Results: maximum atomic spin moment and gap between filled and empty levels of point defects in crystals that contain fluorine

The table below lists the maximum atomic spin moment and gap between filled and empty levels of 12 point defects in crystals that contain fluorine, all calculated with HSE06 in VASP 6.6.1. The crystal structures were relaxed beforehand with r2SCAN.

| crystal | crystal structure | defect | max. spin moment of an atom (μB) | gap between filled and empty levels (eV) |
|---|---|---|---|---|
| MnF2 | P4_2/mnm | Ga-doped, cell of 24 atoms | 4.63 | 0.989 |
| CaCrF4 | I4/mcm | H-doped, cell of 24 atoms | 3.74 | 4.575 |
| MnNiF6 | R-3 | Ti-doped, cell of 32 atoms | 2.95 | 3.492 |
| CaF2 | fluorite | Pd-doped, cell of 24 atoms | 1.63 | 3.859 |
| KNaMg2F6 | P4/mmm | 16.7% O | 0.80 | 0.000 |
| Mg3CdF8 | P2/m | Mg vacancy (site 2 of 2), cell of 23 atoms | 0.54 | 0.635 |
| MgRhF6 | R-3 | Sb-doped, cell of 32 atoms | 0.51 | 0.055 |
| CaZnF4 | I4_1/a | Cu interstitial, cell of 25 atoms | 0.21 | 1.040 |
| RbCdF3 | cubic perovskite | Cd vacancy, cell of 39 atoms | 0.16 | 0.020 |
| AgHF2 | R-3m | H vacancy, cell of 31 atoms | 0.12 | 0.000 |
| K2PO3F | Pnma | K vacancy (7-fold site), cell of 27 atoms | 0.11 | 0.000 |
| Sr3AlO4F | I4/mcm | K-doped, cell of 36 atoms | 0.09 | 0.000 |

Averaged over the 3 entries that contain calcium, the gap between filled and empty levels comes to 3.158 eV, against 0.577 eV for the remaining crystals. On the whole, crystals with a larger maximum atomic spin moment also have a larger gap between filled and empty levels, though the trend is not strict. This does not hold for Ga-doped MnF2 and Pd-doped CaF2. The maximum atomic spin moment of Ga-doped MnF2 is larger (4.63 μB against 1.63 μB), but its gap between filled and empty levels of 0.989 eV is smaller than the 3.859 eV of Pd-doped CaF2. KNaMg2F6 with 16.7% O and the Cu interstitial in CaZnF4 go against the tendency as well. With 0.80 μB, KNaMg2F6 with 16.7% O has the larger maximum atomic spin moment (the figure for the Cu interstitial in CaZnF4 is 0.21 μB), but at 0.000 eV its gap between filled and empty levels is smaller than that of the Cu interstitial in CaZnF4, 1.040 eV.